Crystals that contain titanium compared by densities of states near the Fermi level

The table lists the densities of states near the Fermi level of 8 crystals that contain titanium, calculated with PBEsol in GPAW. The mean atomic mass is not a result of the calculations but follows from the formula.

| crystal | structure | DOS within 0.2 eV of the Fermi level (states/eV per atom) | mean atomic mass (u) |
|---|---|---|---|
| TiWSi2 | Pmc2_1 | 0.70 | 72 |
| Ti6CuIr | Pm-3 | 1.35 | 68 |
| TiAlMo | P3m1 | 0.73 | 57 |
| TiMnCo2 | Heusler | 0.49 | 55 |
| Sr2TiBiO6 | P4/mmm | 0.10 | 53 |
| Ti2RuBiO6 | R3 | 0.34 | 50 |
| Ti2Co2NiSi4 | P3m1 | 0.52 | 43 |
| TiS | WC type | 0.19 | 40 |

Ti6CuIr has the highest density of states near the Fermi level in the table, 1.35 states/eV per atom, and Sr2TiBiO6 the lowest, 0.10 states/eV per atom. Crystals with a higher mean atomic mass mostly have a higher density of states near the Fermi level as well. Sr2TiBiO6 breaks the pattern relative to Ti2Co2NiSi4. Its mean atomic mass is higher (53 u against 43 u), and still its density of states near the Fermi level is lower (0.10 states/eV per atom against 0.52 states/eV per atom).